**Results for sheets that contain sulfur: ionisation energy, mean nearest-neighbour distance and electron affinity**

Calculations with PBE in VASP were made for 7 sheets that contain sulfur, and the ionisation energy, mean nearest-neighbour distance and electron affinity obtained from them are listed below.

| crystal | ionisation energy (eV) | mean nearest-neighbour distance (Å) | electron affinity (eV) |
|---|---|---|---|
| NiSbS3 | 4.9 | 2.36 | 4.8 |
| VReMo2S8 | 5.7 | 2.37 | 4.4 |
| As4Se5S | 5.6 | 2.39 | 3.7 |
| Pt3Se2S4 | 6.1 | 2.43 | 4.5 |
| HfPt2S6 | 6.2 | 2.43 | 4.6 |
| ZrPb3S8 | 6.6 | 2.65 | 6.5 |
| Sn2Se3S | 6.0 | 2.68 | 5.3 |

Where the ionisation energy was higher, the mean nearest-neighbour distance was mostly larger too. One exception was HfPt2S6: its ionisation energy was higher than that of Sn2Se3S (6.2 eV against 6.0 eV), yet its mean nearest-neighbour distance, 2.43 Å, was smaller than the 2.68 Å of Sn2Se3S.